The table lists 8 crystals that contain antimony with their volume per atom and effective hole mass. We calculated these values with PW91, using SIESTA. We list the mean atomic mass for reference. It derives from the formula, not from the calculations.

<table>
<tr><th>crystal</th><th>structure</th><th>volume per atom (Å³)</th><th>mean atomic mass (u)</th><th>hole mass (mₑ)</th></tr>
<tr><td>ScGaSb2</td><td>P3m1</td><td>33.3</td><td>89.55</td><td>0.122</td></tr>
<tr><td>Al2GaSb2As</td><td>Pm</td><td>28.2</td><td>73.69</td><td>0.263</td></tr>
<tr><td>Ga4SbAsP2</td><td>I-4</td><td>23.9</td><td>67.19</td><td>0.095</td></tr>
<tr><td>Al3Sb2As</td><td>I-4m2</td><td>28.2</td><td>66.56</td><td>0.171</td></tr>
<tr><td>Al7Sb4P3</td><td>R3m</td><td>26.3</td><td>54.92</td><td>0.258</td></tr>
<tr><td>B7Sb4P3</td><td>R3m</td><td>15.8</td><td>46.83</td><td>0.267</td></tr>
<tr><td>YSbO4</td><td>P2/c</td><td>13.0</td><td>45.78</td><td>2.659</td></tr>
<tr><td>Al6SbAs2P3</td><td>P3m1</td><td>23.5</td><td>43.87</td><td>0.283</td></tr>
</table>

At 2.659 mₑ, YSbO4 shows the largest effective hole mass of the set. Ga4SbAsP2 shows the smallest, with 0.095 mₑ. Crystals with a larger effective hole mass tend to have a lower mean atomic mass. The trend is not strict.

Al2GaSb2As and Al3Sb2As form an exception. Al2GaSb2As leads in effective hole mass, with 0.263 mₑ against 0.171 mₑ. Its mean atomic mass is higher nonetheless, with 73.69 u against 66.56 u. Al2GaSb2As and Al7Sb4P3 have nearly the same effective hole mass, at 0.263 mₑ and 0.258 mₑ. Their mean atomic masses differ clearly, at 73.69 u and 54.92 u.